Crystals that contain cobalt compared by maximum atomic spin moment and density of states near the Fermi level

We calculated the maximum atomic spin moment and density of states near the Fermi level for 8 crystals that contain cobalt with PBE in CP2K, and the results are listed below. Before these calculations, the crystal structures had been relaxed with a different method, PBEsol.

```
crystal	structure	max. spin moment of an atom (μB)	DOS within 0.2 eV of the Fermi level (states/eV per atom)
CoCu2Ag	P2	1.741	0.829
CoWGe	P-62m	0.777	0.957
Fe5CoCuPt	P4/mmm	2.747	0.751
Ba2CoWO6	Fm-3m	2.685	0.471
Fe4Co3Rh	P4/mmm	2.858	0.748
K3CoF6	Fm-3m	3.195	0.755
Co2Ir	CdI2 type	0.000	2.097
Co2Pd	P-3m1	1.808	0.811
```

The highest density of states near the Fermi level belongs to Co2Ir (2.097 states/eV per atom), and the lowest to Ba2CoWO6 (0.471 states/eV per atom). There is a tendency here: a higher density of states near the Fermi level usually goes along with a smaller maximum atomic spin moment. The trend is not followed by K3CoF6 and Ba2CoWO6. The density of states near the Fermi level of K3CoF6 is higher (0.755 states/eV per atom, against 0.471 states/eV per atom for Ba2CoWO6), while the maximum atomic spin moment of K3CoF6, at 3.195 μB, is larger than the 2.685 μB of Ba2CoWO6.